Density and lattice parameter a across crystals of space group P-62m that contain carbon

We run MACE-MPA-0 calculations in MACE on 7 crystals of space group P-62m that contain carbon and collect their density and lattice parameter a in the table below. The mean atomic mass in the table doesn't come from the calculations. We get it straight from the formula.

```
crystal	mean atomic mass (u)	density (g/cm³)	a (Å)
Ni6BC2	43	8.341	5.27
Fe6Ge2C	55	8.283	6.38
Ti2W3SiC6	62	8.815	6.08
Ge5C	63	5.401	6.57
Ni6Sn2C	67	8.926	6.66
Li4Te6CO	68	4.816	6.26
TaC	96	13.120	5.29
```

If we plot lattice parameter a against density for these crystals, we get no clear pattern. Ni6BC2 and Fe6Ge2C have almost the same density, 8.341 g/cm³ and 8.283 g/cm³, but their lattice parameter a differs clearly: 5.27 Å against 6.38 Å.